We calculated the volume per atom, density and density of states near the Fermi level of 10 crystals that contain silver with PBE. The calculations were run in SIESTA 5.4.2, and the results are collected in the table below. The mean atomic mass is given from the formula of each crystal. No calculation of the structure enters it.

| crystal | structure | volume per atom (Å³) | density (g/cm³) | mean atomic mass (u) | DOS within 0.2 eV of the Fermi level (states/eV per atom) |
|---|---|---|---|---|---|
| CuAgO4 | Amm2 | 10.9 | 6.0 | 39.2 | 0.81 |
| Zn5Ni4Ag | P4/mmm | 12.8 | 8.7 | 67.0 | 0.40 |
| Al2NiCu4Ag | R3m | 13.1 | 7.5 | 59.3 | 0.32 |
| Cu3AgPt | R3m | 14.1 | 11.7 | 98.7 | 0.33 |
| AgW4 | Fmmm | 16.5 | 17.0 | 168.6 | 0.54 |
| AlAg | Pmmn | 16.9 | 6.6 | 67.4 | 0.26 |
| AlAg | WC type | 17.1 | 6.5 | 67.4 | 0.24 |
| NbAg | R-3m | 17.9 | 9.3 | 100.4 | 0.92 |
| AgAu3 | Pmmn | 18.3 | 15.8 | 174.7 | 0.32 |
| CdAg2Au | P3m1 | 18.4 | 11.9 | 131.3 | 0.29 |

As a rule, crystals with a higher mean atomic mass also have a larger volume per atom, though the tendency is not strict. Compare AgW4 with AlAg (WC type): the mean atomic mass of AgW4 is higher (168.6 u against 67.4 u), while its volume per atom is smaller (16.5 Å³ against 17.1 Å³). This runs against the tendency. The volume per atom ranges from 10.9 Å³ for CuAgO4 to 18.4 Å³ for CdAg2Au.